Calculated with SevenNet-0+D3(BJ) in SevenNet 0.13.0, the volumes per atom of 10 crystals of space group Amm2 are set out below. The mean atomic mass requires no calculation, being determined by the formula.

```
crystal      mean atomic mass (u)  volume per atom (Å³)
Na2TaNbO6                    41.6                  16.7
KLaZr2O6                     45.6                  14.5
Ba2HfTiO6                    59.7                  14.0
Zn5CdO6                      44.6                  14.7
ScB5N6                       15.3                   9.4
Al3GaSbAs2P                  56.7                  23.2
KSn2BiO6                     58.1                  13.9
Li2TaNbO6                    38.4                  14.2
NaNbO3                       32.8                  12.8
Zr3HfO8                      48.3                  11.4
```

At 23.2 Å³, the volume per atom of Al3GaSbAs2P is the largest in the table. The volume per atom of ScB5N6, at 9.4 Å³, is the smallest. Judged from this table, volume per atom and mean atomic mass are not related in any obvious manner. A nearly identical volume per atom need not mean a similar mean atomic mass, as Ba2HfTiO6 (14.0 Å³, 59.7 u) and Li2TaNbO6 (14.2 Å³, 38.4 u) show.